The table lists minimum optical phonon frequency, mean nearest-neighbour distance and elastic constant C12 for 11 crystals that contain hafnium. All values were calculated with PET-MAD-S 1.6 in UPET.

| crystal | structure | min. optical phonon at Γ (cm⁻¹) | mean nearest-neighbour distance (Å) | C12 (GPa) |
|---|---|---|---|---|
| Hf2Mo2C3N | R3m | 76.3 | 2.21 | 180.1 |
| HfMoC | P31m | 90.7 | 2.17 | 141.5 |
| HfTi2Nb2N5 | R-3m | 90.6 | 2.16 | 134.5 |
| HfNbC | R3m | 141.9 | 2.21 | 97.7 |
| ZrHfGe2S8 | P422 | 86.9 | 2.34 | 88.4 |
| Ba3HfSn2O9 | P-3m1 | 101.0 | 2.24 | 86.8 |
| HfGaP2F | P-6m2 | 43.6 | 2.32 | 83.8 |
| YHfRu2 | P4/mmm | 82.9 | 2.84 | 64.7 |
| Ba2ZrHfSe6 | P-3m1 | -43.6 | 2.85 | 29.8 |
| Ba2ZrHfS6 | P-3m1 | -49.4 | 2.72 | 28.9 |
| Ba2Hf2P3F3 | P-6m2 | 16.8 | 2.55 | 14.3 |

Where the minimum optical phonon frequency is higher, the mean nearest-neighbour distance is usually smaller. The trend is not followed by HfNbC and HfTi2Nb2N5. The minimum optical phonon frequency of HfNbC is higher (141.9 cm⁻¹, against 90.6 cm⁻¹ for HfTi2Nb2N5), while the mean nearest-neighbour distance of HfNbC, at 2.21 Å, is larger than the 2.16 Å of HfTi2Nb2N5. A further exception is found for ZrHfGe2S8 and Hf2Mo2C3N: ZrHfGe2S8 has the higher minimum optical phonon frequency (86.9 cm⁻¹ against 76.3 cm⁻¹), yet its mean nearest-neighbour distance is larger than that of Hf2Mo2C3N (2.34 Å against 2.21 Å). The mean minimum optical phonon frequency is -2.0 cm⁻¹ for the 3 crystals that contain zirconium and 80.5 cm⁻¹ for all others. In the phonon table, an imaginary frequency is listed as a negative value. Such a mode means that the structure is unstable as given.